So far, 16 crystals that contain indium have been calculated with AM05 in SIESTA, and their formation energy and mean nearest-neighbour distance are listed in the table. Mean atomic masses were taken from the formulas, not from the calculations.

```
crystal        structure  formation energy (eV/atom)  mean atomic mass (u)  mean nearest-neighbour distance (Å)
LiIn2Cu3           P-3m1                       0.204                  71.2                                 2.51
InCu2           P6_3/mmc                       0.088                  80.6                                 2.57
InCu5              P-62m                       0.018                  72.1                                 2.56
InAg3             I4/mmm                      -0.063                 109.6                                 2.92
Ga4InSb4As           R3m                      -0.140                  95.6                                 2.63
AlIn2SbAs2          Imm2                      -0.200                  88.0                                 2.62
AlGaIn2Te2Se2         C2                      -0.250                  92.4                                 2.70
Ga5In3SbAsP6          Cm                      -0.253                  67.2                                 2.44
GaInAsP              R3m                      -0.266                  72.6                                 2.46
InCd2AuSe4         I-42m                      -0.352                 106.6                                 2.62
GaIn3Te2Se2           C2                      -0.367                 103.4                                 2.76
InAlN2              P3m1                      -0.675                  42.5                                 1.98
AlIn3O6               R3                      -1.885                  46.7                                 2.01
In2Si2O7            C2/m                      -2.188                  36.2                                 1.73
AlInO3               R3c                      -2.258                  38.0                                 1.94
NbInO4             I-4m2                      -2.258                  45.3                                 2.01
```

For mean nearest-neighbour distance, the range runs from 1.73 Å for In2Si2O7 up to 2.92 Å for InAg3. Looking across the table, mean nearest-neighbour distance and mean atomic mass tend to rise together, although the trend is not strict. For AlGaIn2Te2Se2 and InCd2AuSe4, things go the other way: AlGaIn2Te2Se2 leads in mean nearest-neighbour distance with 2.70 Å against 2.62 Å, but its mean atomic mass is lower, at 92.4 u compared with 106.6 u.

From calculations of this kind alone, it cannot be said whether every one of these crystals can be made. Some exist only on paper.